Calculated mean nearest-neighbour distance and density for crystals that contain mercury

This entry collects mean nearest-neighbour distance and density of 6 crystals that contain mercury. We calculated everything with MS0, using VASP. Mean atomic mass comes straight from the formula, not from the calculations.

```
crystal             mean atomic mass (u)  mean nearest-neighbour distance (Å)  density (g/cm³)
HgSe (zinc blende)                   140                                2.667             7.95
Hg4Se3S (P-43m)                      134                                2.616             7.83
TlAgHg2Te4 (I-42m)                   153                                2.776             7.43
InAgHg2Te4 (I-42m)                   142                                2.773             6.97
Zn2Hg2TeS3 (P3m1)                     94                                2.463             6.34
Zn2HgS3 (R3m)                         71                                2.370             5.44
```

The mean nearest-neighbour distance of TlAgHg2Te4 is largest in the table at 2.776 Å, while that of Zn2HgS3 is smallest at 2.370 Å. Mean atomic mass and mean nearest-neighbour distance give the same ranking for every crystal in the table.